This table gives mean nearest-neighbour distance and density for 7 crystals that contain palladium. None of these values are measured. They come from MACE-MPA-0 calculations carried out in MACE. No calculation was needed for the mean atomic mass, since it follows from the formula.

```
crystal           mean nearest-neighbour distance (Å)  mean atomic mass (u)  density (g/cm³)
AuPd (R-3m)                                    2.8653                 151.7            15.12
Fe3Pd5 (Pmm2)                                  2.6386                  87.5            10.07
Rb2PdC2 (P-3m1)                                2.1527                  60.3             3.90
PdGeO2 (R-3m)                                  2.0407                  52.8             7.03
Co3Ni2Pd2 (R3m)                                2.5356                  72.4             9.68
PdPt3Bi3Sb5 (P1)                               2.7345                 160.6            10.79
InPd (P3m1)                                    2.7212                 110.6             9.18
```

AuPd has the largest mean nearest-neighbour distance in the table (2.8653 Å), and PdGeO2 the smallest (2.0407 Å). The mean nearest-neighbour distance and the mean atomic mass tend to go together in this table: a larger mean nearest-neighbour distance usually comes with a higher mean atomic mass. The trend does not hold for AuPd and PdPt3Bi3Sb5. The mean nearest-neighbour distance is 2.8653 Å for AuPd and 2.7345 Å for PdPt3Bi3Sb5, while the mean atomic mass is 151.7 u and 160.6 u respectively, so the mean atomic mass of AuPd is lower. With mean nearest-neighbour distances of 2.7345 Å and 2.7212 Å, PdPt3Bi3Sb5 and InPd are hardly different in this respect. Their mean atomic masses, 160.6 u and 110.6 u, are clearly apart.